Listed below are the band gap, formation energy, effective electron mass and density of 14 crystals that contain cadmium, as calculated with PBE in VASP.

| crystal | structure | band gap (eV) | formation energy (eV/atom) | electron mass (mₑ) | density (g/cm³) |
|---|---|---|---|---|---|
| Lu2CdS4 | spinel | 1.22 | −1.674 | 0.22 | 5.717 |
| Zn2CdHgTe4 | Cm | 0.30 | −0.367 | 0.03 | 6.017 |
| Cd5Te3Se2 | Cm | 0.39 | −0.516 | 0.05 | 5.460 |
| Al2CdS4 | I-4 | 2.72 | −0.974 | 0.26 | 3.005 |
| MgZnCd2Sn4O12 | R3 | 1.34 | −1.603 | 0.19 | 6.439 |
| Mg5CdTe3Se2S | Cm | 1.39 | −0.954 | 0.20 | 3.688 |
| Cd5PbSe6 | P3m1 | 0.81 | −0.572 | 0.16 | 5.475 |
| Mg2Zn3Cd2Te7 | R3m | 0.81 | −0.563 | 0.09 | 4.919 |
| CdPb4Te4Se | R3m | 0.71 | −0.406 | 0.15 | 7.720 |
| ZnCdF4 | I4_1/amd | 2.92 | −2.146 | 0.37 | 5.682 |
| Mg8ZnCdO10 | P2/m | 2.70 | −2.386 | 0.38 | 4.388 |
| MgCd2O3 | Imm2 | 0.54 | −1.540 | 0.15 | 5.391 |
| Zn3CdTe3S | Pmm2 | 0.51 | −0.487 | 0.08 | 5.284 |
| HfZnCdGeO6 | R3 | 2.31 | −1.988 | 0.28 | 7.657 |

No clear connection between density and band gap can be seen in these data. The highest density in the table belongs to CdPb4Te4Se, at 7.720 g/cm³, and the lowest to Al2CdS4, at 3.005 g/cm³. CdPb4Te4Se and HfZnCdGeO6 have nearly the same density (7.720 g/cm³ and 7.657 g/cm³) but clearly different band gap: 0.71 eV against 2.31 eV. A mean density of 4.423 g/cm³ is found for the 4 crystals that contain sulfur, and one of 5.915 g/cm³ for all others.